Table of mean nearest-neighbour distance and density: crystals that contain caesium

Using UPET 0.3.1, the mean nearest-neighbour distance and density of 8 crystals that contain caesium were calculated with PET-OMat-S+D3(BJ). The results are set out in the table below. The mean atomic mass follows from the formula of each crystal and is not among the calculated results.

| crystal | mean nearest-neighbour distance (Å) | density (g/cm³) | mean atomic mass (u) |
|---|---|---|---|
| Cs3AuGe4 (Pmmn) | 2.963 | 5.16 | 110.78 |
| Cs2NaAlCl6 (Fm-3m) | 2.649 | 3.24 | 52.85 |
| Cs2SnPbBr6 (P4/mmm) | 3.167 | 4.38 | 107.12 |
| Cs2MnS2 (Ibam) | 2.864 | 3.96 | 76.98 |
| Cs4Sn3PbBr12 (Im-3m) | 3.155 | 4.26 | 102.69 |
| CsAlF4 (P4/mmm) | 2.019 | 4.26 | 39.31 |
| Cs4CdPb3Br12 (Im-3m) | 3.119 | 4.66 | 111.22 |
| CsGeBr3 (cubic perovskite) | 2.999 | 4.35 | 89.05 |

On the whole, the density is higher where the mean atomic mass is higher, though the tendency is not without exceptions. Not every pair fits, however. For Cs2MnS2 and CsAlF4 the mean atomic mass is 76.98 u and 39.31 u, and the density is 3.96 g/cm³ and 4.26 g/cm³, so the higher mean atomic mass here goes with the lower density. Although the atoms of Cs2MnS2 are heavier on average than those of CsAlF4, Cs2MnS2 has the lower density. The reason is its larger volume per atom, 32.3 Å³ compared with 15.3 Å³, since density equals mean atomic mass over volume per atom. No crystal in the table exceeds Cs3AuGe4 in density, which reaches 5.16 g/cm³ there, and none falls below Cs2NaAlCl6, at 3.24 g/cm³.